The table covers 13 crystals of space group Pa-3. Their band gaps were obtained from calculations with HSE06 in VASP. Structure relaxation was done separately, with PBEsol, before these calculations. The mean atomic mass follows directly from the composition and is not a calculated quantity.

\begin{tabular}{lrr}
\hline
crystal & band gap (eV) & mean atomic mass (u) \\
\hline
AlN & 3.49 & 20.49 \\
TiO2 & 2.84 & 26.62 \\
AlP & 1.79 & 28.98 \\
HfV2O7 & 4.06 & 39.24 \\
FeS2 & 1.86 & 39.99 \\
NiP2 & 0.00 & 40.21 \\
AlAs & 0.99 & 50.95 \\
RhS2 & 0.00 & 55.68 \\
CuBr & 1.77 & 71.72 \\
AlSb & 0.53 & 74.37 \\
NbAs2 & 0.00 & 80.92 \\
MnTe2 & 0.00 & 103.38 \\
PtBi2 & 0.00 & 204.35 \\
\hline
\end{tabular}

Replacing one element by the next one down its group lowers the band gap each time: AlN 3.49 eV, AlP 1.79 eV, AlAs 0.99 eV, AlSb 0.53 eV. Where the mean atomic mass is higher, the band gap is usually smaller. The trend does not hold for CuBr compared with NiP2. With a mean atomic mass of 71.72 u against 40.21 u, CuBr still has the larger band gap, 1.77 eV against 0.00 eV. A further exception: HfV2O7 has the higher mean atomic mass (39.24 u against 26.62 u for TiO2), yet its band gap is larger (4.06 eV against 2.84 eV). With almost equal mean atomic masses, 39.24 u and 39.99 u, HfV2O7 and FeS2 still differ clearly in band gap: 4.06 eV against 1.86 eV.